## Minimum optical phonon frequency and band gap of crystals that contain oxygen from calculation

All values of minimum optical phonon frequency and band gap in the table refer to 8 crystals that contain oxygen and were computed with VASP 6.6.1 at the PBEsol level.

| crystal | structure | min. optical phonon at Γ (cm⁻¹) | band gap (eV) |
|---|---|---|---|
| CdPbO3 | R-3c | -168.8 | 0.0 |
| Li5PO | F-43m | -195.3 | 0.7 |
| Mn2ZnO6 | P-31m | 150.4 | 0.0 |
| Mg2ZrPbO6 | Fm-3m | -303.5 | 0.7 |
| GeTeO4 | Cmmm | 70.0 | 0.4 |
| KV2HO6 | R3 | -1450.5 | 2.2 |
| CuCrO2 | R-3m | 140.3 | 0.9 |
| ZnSiBi2O6 | R3 | 91.1 | 2.9 |

No systematic connection between the band gap and the minimum optical phonon frequency is apparent in these data. Imaginary phonon frequencies are reported in the table as negative numbers. Where they occur, the structure is not dynamically stable in the form considered.